### Calculated band gap and volume per atom of crystals of space group R3

Table contents: band gap and volume per atom of 17 crystals of space group R3, from PBEsol calculations performed with VASP.

```
crystal	band gap (eV)	volume per atom (Å³)
LaYSc2O6	4.1	14.289
Y2AlInO6	3.7	11.941
ZnSnBi2O6	3.0	13.382
TiZn2SiO6	2.6	9.306
Zn6TeSeS4	1.4	21.082
Zn2Ge2N3Cl3	1.3	14.483
Cd2Ge2N3Cl3	1.1	16.496
Ti2AlCuO6	1.0	9.719
Ga2InP3	0.9	21.759
MgZn4CdO6	0.8	12.502
Ba3Al3Si2GeH3	0.6	20.416
Hg2Ge2N3Cl3	0.3	17.042
Li7HfO6	0.0	9.534
Ru4SiC3	0.0	11.312
Ir3RuSi3Ge	0.0	13.380
TaCr2AlSe6	0.0	19.567
TiFe3O6	0.0	9.664
```

The homologous series Zn2Ge2N3Cl3 1.3 eV, Cd2Ge2N3Cl3 1.1 eV, Hg2Ge2N3Cl3 0.3 eV shows a monotonic decrease of band gap. Within this table, volume per atom does not follow band gap in any evident way. The 8 crystals that contain oxygen have a mean band gap of 1.9 eV, against 0.6 eV for the remainder. Such calculations give no indication of whether every crystal here can be made. Some are hypothetical.